**Calculated density of states near the Fermi level and defect formation energy: point defects in crystals that contain selenium**

In VASP 6.6.1, we ran r2SCAN+rVV10 calculations on 11 point defects in crystals that contain selenium. The table holds the resulting density of states near the Fermi level and defect formation energy.

| crystal | crystal structure | defect | DOS within 0.4 eV of the Fermi level (states/eV per atom) | defect formation energy (eV) |
|---|---|---|---|---|
| PdSe2 | Pa-3 | Pd-on-Se antisite, cell of 24 atoms | 0.569 | 1.735 |
| VCrP2Se8 | C2 | Se vacancy (site 2 of 4), cell of 35 atoms | 0.172 | 1.806 |
| TaMoSe4 | Cm | Se vacancy (site 2 of 4), cell of 35 atoms | 0.406 | 2.963 |
| TaW3Te4Se4 | P3m1 | Te-on-Se antisite (site 1 of 4), cell of 36 atoms | 0.211 | 0.637 |
| PtSnSe4 | P2/m | Pt vacancy, cell of 23 atoms | 0.243 | 3.361 |
| ZrMoTe2Se2 | Pm | Se-on-Te antisite (3-fold site), cell of 24 atoms | 0.462 | -0.652 |
| W2Mo2Te7Se | Pm | W vacancy (next to 2 Se, 4 Te and 2 W), cell of 23 atoms | 0.426 | 2.197 |
| TaWSe2S2 | P3m1 | S interstitial, cell of 25 atoms | 0.280 | 1.603 |
| PtSeS | P3m1 | Pt-on-Se antisite (site 2 of 3), cell of 36 atoms | 0.071 | 1.157 |
| ZrMoSe4 | P-6m2 | Zr-on-Mo antisite, cell of 24 atoms | 0.388 | -1.681 |
| MoSnSe2S2 | P3m1 | Mo vacancy (site 2 of 2), cell of 35 atoms | 0.307 | 4.837 |

Of all crystals in the table, the Mo vacancy in MoSnSe2S2 has the highest defect formation energy (4.837 eV), and the Zr-on-Mo antisite in ZrMoSe4 has the lowest defect formation energy (-1.681 eV). The density of states near the Fermi level and the defect formation energy vary here without any evident relation to each other. In these calculations the defects are neutral, and the energies assume that atoms are exchanged with the pure elements.